The following values of effective hole mass and band gap for 6 crystals that contain tellurium are calculated, not measured. The calculations used LDA as implemented in GPAW. The geometries come from an earlier relaxation with PBEsol.

| crystal | structure | hole mass (mₑ) | band gap (eV) |
|---|---|---|---|
| Li2Ga2TeO3 | C2 | 1.39 | 1.78 |
| NaAlCd2Te4 | I-42m | 0.27 | 1.03 |
| RbTe | Pbam | 0.54 | 0.78 |
| Mg7CdTe2S6 | P3m1 | 0.45 | 0.60 |
| ZnBeHgTe3 | P3m1 | 0.13 | 0.41 |
| Zn2CdHgTe4 | P-42m | 0.07 | 0.32 |

Crystals with a larger band gap generally have a larger effective hole mass as well, though not without exception. NaAlCd2Te4 and RbTe run against this trend. The band gap of NaAlCd2Te4 is larger (1.03 eV versus 0.78 eV), while its effective hole mass is smaller (0.27 mₑ versus 0.54 mₑ). Averaged over the 3 crystals that contain cadmium, the effective hole mass is 0.26 mₑ, compared with 0.69 mₑ for the others. The effective hole mass ranges from 0.07 mₑ for Zn2CdHgTe4 to 1.39 mₑ for Li2Ga2TeO3.

Whether each of these crystals can actually be made is not settled by such calculations. Some are known only on paper.